The values of bulk modulus and shear modulus in this table are calculated, not measured. They come from PET-OMat-S runs in UPET for 17 crystals of space group P2.

| crystal | bulk modulus (GPa) | shear modulus (GPa) |
|---|---|---|
| Na6WPbO8 | 61 | 37 |
| MgZnW2O8 | 136 | 62 |
| CrMoSb4 | 55 | 35 |
| HfNbVMoO8 | 162 | 42 |
| NiPdTe2Se2 | 50 | 22 |
| Co2WMoO8 | 142 | 58 |
| HfTi2MoO8 | 176 | 47 |
| MgCdW2O8 | 124 | 53 |
| MgZnTe2O8 | 123 | 63 |
| Si4GeSn3 | 56 | 35 |
| HfTa2Si2Ge4 | 149 | 97 |
| Co3Ir4Ru | 224 | 154 |
| ZrTiSi2Ge2 | 116 | 82 |
| MnFe3Ni7Pt5 | 165 | 91 |
| GaCuW2O8 | 150 | 66 |
| ZnCdW2O8 | 121 | 41 |
| MgHgW2O8 | 116 | 40 |

The bulk modulus and the shear modulus tend to rise together. Some crystals do not follow this. Compare HfNbVMoO8 with ZrTiSi2Ge2. The bulk modulus of HfNbVMoO8 is higher, at 162 GPa versus 116 GPa. Its shear modulus, at 42 GPa versus 82 GPa, is lower all the same. Along MgZnW2O8 62 GPa, MgCdW2O8 53 GPa, MgHgW2O8 40 GPa, only one element changes, each time to the next one down its group. The shear modulus drops with each step. Co3Ir4Ru has the highest shear modulus in the table, at 154 GPa. NiPdTe2Se2 has the lowest, at 22 GPa.